Calculated longitudinal speed of sound, c-axis thermal expansion coefficient at 300 K, maximum zone-centre phonon frequency without LO shift and minimum optical phonon frequency for crystals that contain palladium

Using UPET 0.3.1 at the PET-OMAD-S level, we calculated the longitudinal speed of sound, c-axis thermal expansion coefficient at 300 K, maximum zone-centre phonon frequency without LO shift and minimum optical phonon frequency of 13 crystals that contain palladium. The values are listed below.

| crystal | longitudinal speed of sound (km/s) | c-axis thermal expansion coefficient at 300 K (×10⁻⁶/K) | max. phonon at Γ, no LO shift (cm⁻¹) | min. optical phonon at Γ (cm⁻¹) |
|---|---|---|---|---|
| LiPd (WC type) | 4.6 | 9.5 | 409.79 | 189 |
| PdO (P4_2/mmc) | 5.1 | 6.4 | 623.22 | 157 |
| CoPdO2 (R-3m) | 6.5 | 4.4 | 690.27 | 153 |
| TaPd (P4/mmm) | 4.6 | 7.5 | 173.87 | 124 |
| BePd2 (I4/mmm) | 5.2 | 13.7 | 450.10 | 103 |
| CuPdSb2 (P-3m1) | 3.9 | 7.0 | 219.62 | 96 |
| PdSb (NiAs type) | 4.0 | 20.3 | 197.60 | 89 |
| In3Pd2 (P-3m1) | 4.0 | 11.6 | 185.04 | 87 |
| PdTe (NiAs type) | 3.9 | 13.8 | 188.74 | 84 |
| BaPdAs (P-6m2) | 3.5 | 40.0 | 206.86 | 72 |
| InAuPd2 (P-3m1) | 3.8 | -5.8 | 217.88 | 66 |
| K2PdBr4 (P4/mmm) | 2.4 | 65.3 | 256.04 | 48 |
| Hg2Pd (P4/mmm) | 3.0 | -0.3 | 176.61 | 44 |

Of the crystals in the table, K2PdBr4 has the largest c-axis thermal expansion coefficient at 300 K (65.3 ×10⁻⁶/K) and InAuPd2 the smallest c-axis thermal expansion coefficient at 300 K (-5.8 ×10⁻⁶/K). The c-axis thermal expansion coefficient at 300 K and the longitudinal speed of sound do not appear to be related in any clear way for these crystals.